Calculated transverse speed of sound and elastic constant C12 of crystals that contain gold

Calculated values of the transverse speed of sound and elastic constant C12 are given below for 15 crystals that contain gold. They were obtained with MACE-MPA-0, using MACE 0.3.16.

| crystal | structure | transverse speed of sound (km/s) | C12 (GPa) |
|---|---|---|---|
| In2AgAu2 | P-3m1 | 1.07 | 62 |
| Mg2AuAs | Heusler | 1.14 | 60 |
| Cs2AuBiI6 | P4/mmm | 1.18 | 11 |
| Ga2Au | antifluorite | 1.21 | 61 |
| Cs2GaAuI6 | P4/mmm | 1.24 | 13 |
| CuAu2Sn3 | P-6m2 | 1.28 | 67 |
| Cs2AuPI6 | P4/mmm | 1.35 | 16 |
| ZnAlAu | half-Heusler | 1.41 | 80 |
| CuAuSn2 | P-3m1 | 1.48 | 66 |
| YAlAu | half-Heusler | 1.72 | 48 |
| LuAu | CsCl type | 1.79 | 66 |
| Co2AuSn | P4/mmm | 1.92 | 86 |
| LiAuIr2O6 | R3 | 2.10 | 155 |
| ScCrAu2O4 | P-3m1 | 2.32 | 80 |
| Ni7Au | Fm-3m | 2.81 | 158 |

The transverse speed of sound ranges from 1.07 km/s for In2AgAu2 to 2.81 km/s for Ni7Au. The transverse speed of sound tends to be higher where the elastic constant C12 is higher.

An exception is provided by In2AgAu2 and Cs2GaAuI6. The elastic constant C12 is higher for In2AgAu2, at 62 GPa compared with 13 GPa, yet the transverse speed of sound of In2AgAu2 is lower, at 1.07 km/s compared with 1.24 km/s. The comparison of LiAuIr2O6 with Ni7Au is instructive. With an elastic constant C12 of 155 GPa and 158 GPa, respectively, the two are almost alike in this respect, but their transverse speeds of sound of 2.10 km/s and 2.81 km/s are clearly distinct.

The calculations do not establish that every one of these crystals can be made, and a number of them exist only on paper.